### Calculated lattice parameter a, Debye temperature and shear modulus for crystals of the NiAs type

Let's start with the table. It holds the lattice parameter a, Debye temperature and shear modulus of 8 crystals of the NiAs type, all computed with PBEsol in the unnamed code.

| crystal | a (Å) | elastic Debye temperature (K) | shear modulus (GPa) |
|---|---|---|---|
| NiGe | 3.60 | 362.09 | 53.5 |
| SrO | 3.52 | 396.19 | 48.3 |
| ThSi | 4.15 | 199.95 | 25.6 |
| MoAs | 3.30 | 478.78 | 118.6 |
| MoC | 2.89 | 782.28 | 231.7 |
| BaO | 3.75 | 266.25 | 29.9 |
| PaN | 3.38 | 294.01 | 63.7 |
| ZrSe | 3.48 | 406.18 | 79.7 |

Of all the crystals here, ThSi has the largest lattice parameter a, at 4.15 Å, and MoC has the smallest, at 2.89 Å. Roughly speaking, the crystals with the higher shear modulus are the ones with the smaller lattice parameter a, though there are exceptions. NiGe and SrO go against the trend. NiGe has the higher shear modulus of the two (53.5 GPa versus 48.3 GPa), but its lattice parameter a of 3.60 Å is larger than the 3.52 Å we get for SrO.